### Calculated lattice parameter c and phonon-limited resistivity at 300 K of crystals of space group P4/nmm that contain nitrogen

For 9 crystals of space group P4/nmm that contain nitrogen, the table shows the lattice parameter c and phonon-limited resistivity at 300 K. These were obtained from r2SCAN calculations in the unnamed code.

```
crystal   c (Å)  resistivity from phonons at 300 K (μΩ cm)
TiTa2N   11.326                                      27.93
TiMo2N   10.782                                      36.50
TiV2N    10.180                                      40.15
ZrInN2    9.503                                      36.42
ScTiN2    8.717                                      60.53
Ti2CN     8.580                                      16.55
TaNbN     8.019                                      23.73
ZrTaN     7.779                                      21.61
ZrVN      7.326                                      13.58
```

The table shows a link between the two properties. A larger lattice parameter c mostly comes with a higher phonon-limited resistivity at 300 K. TiTa2N does not fit the pattern when set beside ScTiN2. Its lattice parameter c is larger (11.326 Å against 8.717 Å). Its phonon-limited resistivity at 300 K is lower (27.93 μΩ cm against 60.53 μΩ cm). The mean phonon-limited resistivity at 300 K is 36.33 μΩ cm for the 5 crystals that contain titanium. It is 23.84 μΩ cm for the remaining crystals.